Results for films that contain silicon: surface energy, work function and density of states near the Fermi level

The table below lists the surface energy, work function and density of states near the Fermi level of 10 films that contain silicon. All values were calculated with PBE in CP2K.

\begin{tabular}{lrrrrr}
\hline
crystal & crystal structure & film & surface energy (J/m²) & work function (eV) & DOS within 0.2 eV of the Fermi level (states/eV per atom) \\
\hline
LuSi2(11-20) & P6/mmm & 8.2 Å & 0.592 & 3.980 & 0.338 \\
Ni2SiGe(010) & Pmn2\_1 & 16.2 Å & 1.633 & 4.664 & 0.448 \\
NiRuSi4(100) & C2/m & 6.3 Å & 1.206 & 5.071 & 0.465 \\
PtIrSiGe(010) & P2\_1/m & 5.5 Å & 1.629 & 4.783 & 0.503 \\
W2MoSi6(100) & Fmmm & 4.6 Å & 2.237 & 4.685 & 0.551 \\
NbSi2(0001) & P6\_222 & 4.4 Å & 2.145 & 4.473 & 0.610 \\
TiTaSi4(110) & F222 & 6.3 Å & 2.477 & 4.302 & 0.640 \\
TiSi(010) & Pnma & 7.3 Å & 1.931 & 4.022 & 0.681 \\
W3Si4Ge2(010) & Fmm2 & 6.9 Å & 1.832 & 4.388 & 0.693 \\
VCo2NiSi2(100) & Pmn2\_1 & 5.4 Å & 2.310 & 4.760 & 0.950 \\
\hline
\end{tabular}

At the upper end of the work function values is NiRuSi4(100), with 5.071 eV. At the lower end is LuSi2(11-20), with 3.980 eV. No consistent pattern links the density of states near the Fermi level to the work function here. Splitting the table by whether the crystals contain nickel gives 3 crystals with a mean work function of 4.832 eV, and a mean of 4.376 eV for the rest.